The table that follows gives calculated values of band gap and volume per atom for 6 crystals of space group P4mm. All calculations were run in the unnamed code with r2SCAN+D3(BJ)-ATM.

| crystal | band gap (eV) | volume per atom (Å³) |
|---|---|---|
| CaTiO3 | 2.600 | 11.6 |
| ZrNbCN | 0.000 | 11.7 |
| SrTiO3 | 2.286 | 11.9 |
| MgTiO3 | 3.407 | 12.3 |
| KNbO3 | 2.009 | 12.9 |
| Cd2AgCCl | 1.301 | 18.3 |

In this set, knowing the volume per atom of a crystal says little about its band gap. No consistent trend appears in MgTiO3 12.3 Å³, CaTiO3 11.6 Å³, SrTiO3 11.9 Å³: going down the group, the volume per atom rises at some steps and falls at others.